Refractive index and maximum zone-centre phonon frequency without LO shift for a set of crystals of four elements

The table lists the refractive index and maximum zone-centre phonon frequency without LO shift of 12 crystals of four elements. All values were calculated with PBEsol in VASP.

```
crystal     structure  long-wavelength refractive index  max. phonon at Γ, no LO shift (cm⁻¹)
NbPb2BiO6        Amm2                              2.48                                 778.6
BeAl2SiN4       I-42m                              2.15                                 801.7
Sc2InBN4         R-3m                              3.20                                 720.7
Y2GaInO6           R3                              2.12                                 604.5
Zn3PbSe2S2       Cmm2                              2.89                                 324.8
K2TaNbO6         Pmm2                              2.39                                 820.6
RbKIBr         P4/mmm                              1.66                                 113.3
LaLuAl2O6       I-42m                              2.11                                 764.6
Y2SiGeO7           Cm                              1.84                                1009.7
BaCaC2O6         R-3m                              1.69                                1458.6
MgAl2GeN4         I-4                              2.21                                 709.3
RbLaSn2O6      P4/mmm                              2.19                                 710.5
```

Of all entries, BaCaC2O6 had the highest maximum zone-centre phonon frequency without LO shift, at 1458.6 cm⁻¹, and RbKIBr the lowest, at 113.3 cm⁻¹. The table showed no evident trend linking the maximum zone-centre phonon frequency without LO shift to the refractive index. Averaged over the 7 crystals that contain oxygen, the maximum zone-centre phonon frequency without LO shift was 878.2 cm⁻¹. For the remaining crystals the mean was 534.0 cm⁻¹.